**Young's modulus and elastic constant C33 for a set of crystals of three elements**

The table below lists the Young's modulus and elastic constant C33 of 14 crystals of three elements, all calculated with MACE-MPA-0+D3(BJ) in MACE.

| crystal | Young's modulus (GPa) | C33 (GPa) |
|---|---|---|
| TiSiO4 (I4_1md) | 362.1 | 582.20 |
| InPO4 (I4_1/amd) | 165.1 | 436.10 |
| Hf2SO (P-6m2) | 110.2 | 311.96 |
| Ge2CO2 (I-4m2) | 146.5 | 101.33 |
| MgZn4Te5 (R3m) | 47.3 | 87.44 |
| HgZnTe2 (R3m) | 41.7 | 82.68 |
| Mo4SeS7 (P3m1) | 107.4 | 79.11 |
| MnCdSe2 (R3m) | 29.4 | 59.80 |
| Al3Ga5Se8 (P3m1) | 52.4 | 51.12 |
| GeBiTe3 (P-31m) | 39.6 | 43.93 |
| ZrHf4Se10 (P-3m1) | 59.6 | 38.81 |
| Cs2RbI3 (I4/mmm) | 12.1 | 26.36 |
| ZnPb3O4 (P4mm) | 42.8 | 25.42 |
| HfCdCl6 (R3) | 18.9 | 18.49 |

TiSiO4 comes out with the highest Young's modulus in the table, 362.1 GPa, whilst Cs2RbI3 has the lowest Young's modulus, 12.1 GPa. There is a general tendency for the elastic constant C33 to be higher where the Young's modulus is higher.

One exception concerns ZrHf4Se10 and HgZnTe2. The Young's modulus is higher for ZrHf4Se10 (59.6 GPa) than for HgZnTe2 (41.7 GPa), while the elastic constant C33 of ZrHf4Se10, at 38.81 GPa, is lower than that of HgZnTe2, at 82.68 GPa. Likewise, ZnPb3O4 has a higher Young's modulus than MnCdSe2 (42.8 GPa and 29.4 GPa respectively), but the elastic constant C33 of ZnPb3O4 is lower, with 25.42 GPa against 59.80 GPa.